### Table of density, Young's modulus and volume per atom for crystals of space group Pm-3m

The table lists the density, Young's modulus and volume per atom of 13 crystals of space group Pm-3m, calculated with PBEsol in VASP.

```
crystal    density (g/cm³)  Young's modulus (GPa)  volume per atom (Å³)
Lu3GaN4             10.921                  333.7                  12.4
V4CN3                6.274                  508.7                   8.5
Rb4I3Cl              3.430                   14.9                  45.9
Y3AlC                4.484                  155.9                  22.6
TaNb3B4              8.741                  411.8                  11.9
Li12Bi3Sb            4.792                   58.2                  18.0
Nb3InN4              8.433                  115.9                  11.1
Cr3GaP               5.650                  116.3                  15.1
LuB6                 5.953                  156.1                   9.6
Mg8GeSn3             3.525                   71.9                  24.5
Sn4Te3Se             6.518                   72.3                  29.8
Nb4C3N               8.048                  515.5                  10.9
Ca4Se3O              3.735                   95.5                  23.0
```

A larger volume per atom mostly goes with a lower Young's modulus in this table. Compare Lu3GaN4 with Nb3InN4. The volume per atom of Lu3GaN4 is larger (12.4 Å³ against 11.1 Å³), while its Young's modulus is higher (333.7 GPa against 115.9 GPa). Nb3InN4 and Nb4C3N have nearly the same volume per atom (11.1 Å³ and 10.9 Å³), but clearly different values of Young's modulus: 115.9 GPa and 515.5 GPa.